# Formation energy, mean nearest-neighbour distance and lattice parameter b for crystals of space group Pm that contain sulfur

This table collects 9 crystals of space group Pm that contain sulfur together with their formation energy, mean nearest-neighbour distance and lattice parameter b. The values come from calculations with PBE+D3(BJ), run in VASP 6.6.1.

| crystal | formation energy (eV/atom) | mean nearest-neighbour distance (Å) | b (Å) |
|---|---|---|---|
| Ti4SeS7 | -1.3656 | 2.4144 | 3.37 |
| Zr2TeSe2S | -1.2944 | 2.6506 | 3.73 |
| ReMo3Se3S5 | -0.7254 | 2.4239 | 3.19 |
| TiSn3Se5S3 | -0.5812 | 2.5883 | 3.71 |
| In8Te2Se5S | -0.4220 | 2.6683 | 4.09 |
| Pt3SnSe7S | -0.3780 | 2.5177 | 3.77 |
| Sb8TeSe4S7 | -0.3096 | 2.5976 | 3.92 |
| Bi2Sb2TeSe2S3 | -0.2969 | 2.7965 | 4.05 |
| Bi2Sb6Te10SeS | -0.1856 | 3.0028 | 4.25 |

The highest formation energy belongs to Bi2Sb6Te10SeS (-0.1856 eV/atom), and the lowest to Ti4SeS7 (-1.3656 eV/atom). Crystals with a larger lattice parameter b mostly have a higher formation energy as well. In8Te2Se5S and Sb8TeSe4S7 go against this. With 4.09 Å, In8Te2Se5S has the larger lattice parameter b (for Sb8TeSe4S7 it is 3.92 Å), but the formation energy of In8Te2Se5S, -0.4220 eV/atom, is lower than that of Sb8TeSe4S7, -0.3096 eV/atom. For Zr2TeSe2S, the lattice parameter b is 3.73 Å and the formation energy is -1.2944 eV/atom. For Pt3SnSe7S, the lattice parameter b is close at 3.77 Å, but the formation energy is clearly different at -0.3780 eV/atom. The 3 crystals that contain antimony have a mean formation energy of -0.2640 eV/atom. For the others, the mean is -0.7944 eV/atom.